# Data set: formation energy, Young's modulus, mean nearest-neighbour distance and bulk modulus of crystals that contain tin

The table below covers 11 crystals that contain tin and gives the formation energy, Young's modulus, mean nearest-neighbour distance and bulk modulus of each. SevenNet-0 calculations in SevenNet 0.13.0 supply every value.

```
crystal,structure,formation energy (eV/atom),Young's modulus (GPa),mean nearest-neighbour distance (Å),bulk modulus (GPa)
Si6GeSnO16,C2,-2.50,51,1.646,14
SiGeSn2O8,I-4m2,-1.84,204,1.775,184
Al2Ga2SnO8,C2/m,-2.28,180,1.887,145
In2GeSnO7,Cm,-1.61,103,1.908,98
Ba2NbSnO6,P4/mmm,-2.52,178,2.253,116
Li2ZnSnS4,I-4,-0.91,44,2.393,36
Sn6O,P-31m,-0.20,27,2.435,67
Si4GeSn2,R3m,0.10,46,2.464,59
MnCoSn2,Imm2,-0.08,97,2.624,97
CuAg2Sn,Pmn2_1,0.02,34,2.855,87
SnPb2Se3,P-3m1,-0.53,48,3.075,42
```

As a rule, though not without exceptions, the mean nearest-neighbour distance is larger where the formation energy is higher. The tendency does not hold for SiGeSn2O8 and Ba2NbSnO6. Although SiGeSn2O8 has a higher formation energy (−1.84 eV/atom, against −2.52 eV/atom for Ba2NbSnO6), its mean nearest-neighbour distance of 1.775 Å is smaller than the 2.253 Å of Ba2NbSnO6. SnPb2Se3 has the largest mean nearest-neighbour distance in the table, at 3.075 Å, and Si6GeSnO16 has the smallest, at 1.646 Å.